Using VASP 6.6.1, the mean nearest-neighbour distance, formation energy and density of states near the Fermi level were calculated at the PBE level for 11 crystals that contain tantalum, and the values are summarised in the following table. It should be borne in mind that the mean atomic mass is determined by the formula and not by the calculations.

\begin{tabular}{lrrrr}
\hline
crystal & mean nearest-neighbour distance (Å) & mean atomic mass (u) & formation energy (eV/atom) & DOS within 0.2 eV of the Fermi level (states/eV per atom) \\
\hline
TaCoW (P3m1) & 2.650 & 141 & 0.2825 & 1.17 \\
TiTaAg2 (P4/mmm) & 2.852 & 111 & 0.2247 & 0.94 \\
Ta4C (Pm-3m) & 2.344 & 147 & -0.1712 & 0.83 \\
TaNb2N3 (I4/mmm) & 2.177 & 68 & -0.9594 & 0.46 \\
TaNb3N4 (R-3m) & 2.201 & 64 & -0.9675 & 0.46 \\
TaW2 (CdI2 type) & 2.781 & 183 & -0.0806 & 0.45 \\
HfTa3C2N2 (P3m1) & 2.266 & 97 & -0.6727 & 0.44 \\
HfTa2N3 (P-3m1) & 2.223 & 97 & -1.1591 & 0.37 \\
Ta2N (P-31m) & 2.157 & 125 & -0.9166 & 0.35 \\
CaLaTa2O6 (Fm-3m) & 2.193 & 64 & -2.7510 & 0.35 \\
Ta3NbN4 (Pmm2) & 2.232 & 86 & -1.1592 & 0.04 \\
\hline
\end{tabular}

Values of the mean nearest-neighbour distance range from 2.157 Å for Ta2N to 2.852 Å for TiTaAg2. The mean nearest-neighbour distance and the formation energy broadly increase together across the table. The comparison of Ta3NbN4 with Ta2N runs counter to this trend. Although Ta3NbN4 has the larger mean nearest-neighbour distance of the two (2.232 Å against 2.157 Å), its formation energy is lower (-1.1592 eV/atom against -0.9166 eV/atom). HfTa2N3 also departs from the trend when compared with TaNb2N3, as it combines a larger mean nearest-neighbour distance (2.223 Å versus 2.177 Å) with a lower formation energy (-1.1591 eV/atom versus -0.9594 eV/atom). TaNb3N4 and CaLaTa2O6 are almost indistinguishable in mean nearest-neighbour distance (2.201 Å against 2.193 Å), yet their formation energy differs substantially, being -0.9675 eV/atom for TaNb3N4 and -2.7510 eV/atom for CaLaTa2O6.